Calculated densities of states near the Fermi level of crystals that contain nitrogen

This table holds the densities of states near the Fermi level that I calculated for 12 crystals that contain nitrogen. The calculations were done with HSE06 in the unnamed plane-wave code. All structures used here had first been relaxed with PBEsol. I derived the mean atomic mass from each formula. It is not a calculated result.

```
crystal    structure  DOS within 0.2 eV of the Fermi level (states/eV per atom)  mean atomic mass (u)
Ta3NbN2         P3m1                                                       0.34                   111
TiTa3N2         P3m1                                                       0.34                   103
Ta3W2N5        P-6m2                                                       0.28                    98
VW3N4           P3m1                                                       0.46                    82
Hf3CuN4        Pm-3m                                                       0.25                    82
MgHf3N4        Pm-3m                                                       0.13                    77
ZrHfN2      P6_3/mmc                                                       0.07                    74
W2Mo3N5        P-6m2                                                       0.46                    73
TaNbRuN3        Amm2                                                       0.27                    69
TaNbVN3         Amm2                                                       0.04                    61
ZrTiMo2N4       P3m1                                                       0.23                    48
Mn4N           Pm-3m                                                       0.53                    47
```

I see no clear relation between the mean atomic mass and the density of states near the Fermi level in this table. Of all the crystals, Mn4N has the highest density of states near the Fermi level, at 0.53 states/eV per atom, and TaNbVN3 has the lowest, at 0.04 states/eV per atom. The 3 crystals that contain hafnium have a mean density of states near the Fermi level of 0.15 states/eV per atom. The others have a mean of 0.33 states/eV per atom.

These calculations do not show whether all of these crystals can be made, and some of them exist only on paper.